**Calculated mean nearest-neighbour distance, band gap and formation energy of crystals that contain zirconium**

For this exercise we computed the mean nearest-neighbour distance, band gap and formation energy of 15 crystals that contain zirconium with revPBE, using GPAW, and collected the results in the following table. Calculations of this kind do not show whether all of these crystals can actually be made, and some of them exist only on paper.

```
crystal      structure  mean nearest-neighbour distance (Å)  band gap (eV)  formation energy (eV/atom)
ZrO2            P2_1/c                                 2.10           3.71                       -3.28
ZrO2            rutile                                 2.12           3.58                       -3.25
ZrO2          P4_2/nmc                                 2.07           4.07                       -3.24
ZrO2          fluorite                                 2.22           3.34                       -3.20
ZrSiO4            Cmmm                                 1.88           1.52                       -2.61
ZrAs          P6_3/mmc                                 2.72           0.00                       -1.15
ZrTaCN            P3m1                                 2.25           0.00                       -1.00
Zr6AlSiC4        P-6m2                                 2.41           0.00                       -0.86
ZrMoN2           P-6m2                                 2.21           0.00                       -0.70
ZrAs       zinc blende                                 2.63           0.00                       -0.47
ZrZn2Al         P4/mmm                                 2.88           0.00                       -0.39
Zr4Cu3Ir        P4/mmm                                 2.85           0.00                       -0.32
ZrWC2            P-6m2                                 2.26           0.00                       -0.15
ZrCu         CsCl type                                 2.85           0.00                       -0.12
ZrZnAgC2         I-4m2                                 2.15           0.00                        0.41
```

Of all the crystals here, ZrZn2Al has the largest mean nearest-neighbour distance (2.88 Å), while ZrSiO4 has the smallest (1.88 Å). There is a general tendency in the table for the mean nearest-neighbour distance to decrease as the band gap increases. Not every pair follows the trend. Compare ZrO2 (P2_1/c) and ZrSiO4: the band gap is 3.71 eV for ZrO2 (P2_1/c) and 1.52 eV for ZrSiO4, while the mean nearest-neighbour distance is 2.10 Å and 1.88 Å, so here the mean nearest-neighbour distance is larger for the crystal whose band gap is larger.